Transverse speed of sound, elastic constant C44, mean nearest-neighbour distance and shear modulus: values for crystals with the wurtzite structure

For each of 8 crystals with the wurtzite structure, the table records the transverse speed of sound, elastic constant C44, mean nearest-neighbour distance and shear modulus as calculated with WC in SIESTA 5.4.2.

| crystal | transverse speed of sound (km/s) | C44 (GPa) | mean nearest-neighbour distance (Å) | shear modulus (GPa) |
|---|---|---|---|---|
| CdS | 1.8 | 15 | 2.5131 | 16.7 |
| InP | 2.6 | 26 | 2.5603 | 31.5 |
| AlSb | 2.6 | 23 | 2.6778 | 28.8 |
| ZnS | 2.8 | 29 | 2.3352 | 32.7 |
| MgTe | 1.7 | 10 | 2.7940 | 10.8 |
| SiC | 7.6 | 154 | 1.8928 | 186.8 |
| GaSb | 2.3 | 24 | 2.6594 | 29.5 |
| InSb | 1.9 | 16 | 2.8362 | 19.7 |

- On the whole, the mean nearest-neighbour distance is smaller where the shear modulus is higher.
- Compared with CdS, AlSb has the higher shear modulus (28.8 GPa against 16.7 GPa) and yet the larger mean nearest-neighbour distance (2.6778 Å against 2.5131 Å).
- The mean nearest-neighbour distance ranges from 1.8928 Å for SiC to 2.8362 Å for InSb.